Substitution energy and maximum atomic spin moment of iron-doped crystals that contain aluminium

The 16 iron-doped crystals that contain aluminium in the table are listed with their substitution energy and maximum atomic spin moment. These were obtained from calculations with PBE in VASP.

| crystal | crystal structure | defect | substitution energy (eV) | max. spin moment of an atom (μB) |
|---|---|---|---|---|
| TiTaAl4 | Amm2 | Fe-doped, cell of 36 atoms | 0.03 | 1.920 |
| Al3PN2 | P3m1 | Fe-doped, cell of 36 atoms | 2.32 | 3.319 |
| TaAl3 | Cu3Au type | Fe-doped, cell of 32 atoms | -0.79 | 1.125 |
| Al2CoMo | P4/mmm | Fe-doped, cell of 32 atoms | -0.29 | 2.544 |
| Li3Al2Pd3 | Pmm2 | Fe-doped, cell of 32 atoms | 1.37 | 2.823 |
| TaNbAl6 | P4/mmm | Fe-doped, cell of 32 atoms | 0.96 | 2.707 |
| HfNbAl6 | C2/m | Fe-doped, cell of 24 atoms | 0.98 | 2.327 |
| Al4CuPt | I422 | Fe-doped, cell of 24 atoms | 1.03 | 2.595 |
| Al13Os4 | C2/m | Fe-doped, cell of 34 atoms | 0.70 | 2.374 |
| Al2Ir | P4/mmm | Fe-doped, cell of 24 atoms | 0.93 | 2.739 |
| Li9Al4 | C2/m | Fe-doped, cell of 26 atoms | 1.80 | 2.660 |
| AlCo | P4/mmm | Fe-doped, −0.5% biaxial strain in the (001) plane, cell of 32 atoms | 1.38 | 2.809 |
| Al3Ga2InN6 | P1 | Fe-doped, cell of 36 atoms | 3.77 | 3.751 |
| AlCu | C2/m | Fe-doped, cell of 30 atoms | 1.14 | 2.485 |
| Al2GaN3 | R3 | Fe-doped, cell of 48 atoms | 1.99 | 3.744 |
| AlNi | R-3m | Fe-doped, +1.6% biaxial strain in the (0001) plane, cell of 32 atoms | 0.69 | 1.893 |

A higher substitution energy generally goes with a larger maximum atomic spin moment. Fe-doped AlCu and Fe-doped Al2Ir run against this tendency. Fe-doped AlCu has the higher substitution energy, 1.14 eV against 0.93 eV, but its maximum atomic spin moment, 2.485 μB, is smaller than the 2.739 μB of Fe-doped Al2Ir. The substitution energy ranges from -0.79 eV for Fe-doped TaAl3 to 3.77 eV for Fe-doped Al3Ga2InN6. Convention: neutral defects, with energies for atoms exchanged with the pure elements.